## Table of band gap and bulk modulus for crystals that contain tellurium

The table lists the calculated band gap and bulk modulus of 6 crystals that contain tellurium, obtained with r2SCAN in VASP.

| crystal | band gap (eV) | bulk modulus (GPa) |
|---|---|---|
| Cs8TeSeS2 (C2/m) | 2.182 | 13.5 |
| In2CdTe4 (I-4) | 1.333 | 25.4 |
| AlCdAgHgTe4 (I-4) | 0.916 | 43.4 |
| Ag2Te (I4/mmm) | 0.000 | 54.8 |
| Sn4TeS3 (Pm-3m) | 0.000 | 55.7 |
| Al2TeS (P4/mmm) | 0.000 | 64.3 |

Crystals with a larger band gap tend to have a lower bulk modulus.